## Crystals of the WC type and their calculated density, formation energy and lattice parameter c

The entries in the table are the density, formation energy and lattice parameter c of 19 crystals of the WC type, computed with MACE-MPA-0 in MACE 0.3.16. The column with the mean atomic mass is taken from the formula of each crystal rather than computed.

| crystal | density (g/cm³) | formation energy (eV/atom) | mean atomic mass (u) | c (Å) |
|---|---|---|---|---|
| TiO | 5.50 | -2.453 | 32 | 2.7241 |
| MoC | 8.72 | -0.084 | 54 | 2.8543 |
| VS | 5.31 | -0.810 | 42 | 3.0496 |
| AlP | 2.93 | -0.163 | 29 | 3.0801 |
| TiP | 4.21 | -1.079 | 39 | 3.2440 |
| BiP | 7.91 | 0.240 | 120 | 3.8085 |
| AlCu | 5.57 | -0.144 | 45 | 4.0582 |
| CoW | 15.15 | 0.258 | 121 | 4.2124 |
| ZnCo | 8.39 | 0.033 | 62 | 4.2157 |
| CoPd | 10.21 | 0.103 | 83 | 4.2557 |
| FePt | 14.69 | -0.125 | 125 | 4.3292 |
| IrRu | 17.27 | -0.030 | 147 | 4.3600 |
| TiIn | 6.73 | -0.024 | 81 | 4.8165 |
| AgPt | 15.28 | -0.038 | 151 | 4.8505 |
| AuPt | 19.35 | 0.056 | 196 | 4.8772 |
| GaSb | 6.68 | 0.136 | 96 | 4.9346 |
| ScNb | 5.62 | 0.187 | 69 | 5.0818 |
| LuHf | 11.64 | 0.089 | 177 | 5.3059 |
| CaEu | 3.72 | 0.004 | 96 | 6.4674 |

The largest lattice parameter c in the table belongs to CaEu (6.4674 Å), the smallest to TiO (2.7241 Å). There is a general tendency in the table for the lattice parameter c to be larger when the mean atomic mass is higher. The trend does not hold for CoW and ScNb. With 121 u, CoW has the higher mean atomic mass (against 69 u for ScNb), but its lattice parameter c is smaller: 4.2124 Å against 5.0818 Å.